Calculated minimum direct gap, electron affinity and ionisation energy of films with (0001) faces

For 6 films with (0001) faces we collect here the minimum direct gap, electron affinity and ionisation energy, obtained from calculations with r2SCAN+rVV10 in VASP. The crystal structures had been relaxed beforehand with r2SCAN.

```
crystal      crystal structure    film  minimum direct gap (eV)  electron affinity (eV)  ionisation energy (eV)
In2O3(0001)               R-3c   7.4 Å                      2.1                     4.7                    6.75
Sn3N4(0001)             P6_3/m   8.6 Å                      0.3                     5.6                    5.94
BeF2(0001)              P3_121   8.7 Å                      7.9                     2.2                   10.16
SiO2(0001)              P3_221   5.5 Å                      4.3                     4.4                    8.60
LaOF(0001)                R-3m  20.1 Å                      4.5                     1.4                    5.83
Ga2O3(0001)               R-3c   6.7 Å                      3.7                     3.6                    7.28
```

Of the crystals in the table, BeF2(0001) has the largest minimum direct gap, at 7.9 eV, and Sn3N4(0001) the smallest, at 0.3 eV. On the whole, the electron affinity is smaller in crystals whose minimum direct gap is larger, although not in every case. The tendency breaks down for BeF2(0001) and LaOF(0001): BeF2(0001) has the larger minimum direct gap of the two (7.9 eV against 4.5 eV), yet its electron affinity (2.2 eV) is larger than that of LaOF(0001) (1.4 eV).